## Calculated elastic constant C44 and shear modulus of crystals that contain oxygen

Using Quantum ESPRESSO with rev-vdW-DF2, we calculated the elastic constant C44 and shear modulus of 7 crystals that contain oxygen. The results are tabulated here. The formula alone determines the mean atomic mass listed in the table.

```json
[
  {"crystal": "PdO2", "structure": "CdI2 type", "C44 (GPa)": 20.2, "shear modulus (GPa)": 47.0, "mean atomic mass (u)": 46.14},
  {"crystal": "HgO", "structure": "P3_221", "C44 (GPa)": 12.1, "shear modulus (GPa)": 13.2, "mean atomic mass (u)": 108.29},
  {"crystal": "AlBCO", "structure": "P3m1", "C44 (GPa)": 15.5, "shear modulus (GPa)": 64.2, "mean atomic mass (u)": 16.45},
  {"crystal": "Si3SnO6", "structure": "R3", "C44 (GPa)": 5.2, "shear modulus (GPa)": 26.3, "mean atomic mass (u)": 29.90},
  {"crystal": "PbO", "structure": "P4/nmm", "C44 (GPa)": 16.3, "shear modulus (GPa)": 11.5, "mean atomic mass (u)": 111.60},
  {"crystal": "SnO", "structure": "P4/nmm", "C44 (GPa)": 27.4, "shear modulus (GPa)": 23.7, "mean atomic mass (u)": 67.35},
  {"crystal": "MgPbO2", "structure": "P4mm", "C44 (GPa)": 1.5, "shear modulus (GPa)": 14.4, "mean atomic mass (u)": 65.88}
]
```

Among all entries, SnO has the highest elastic constant C44 at 27.4 GPa, while MgPbO2 has the lowest at 1.5 GPa. We see no systematic dependence of elastic constant C44 on mean atomic mass here.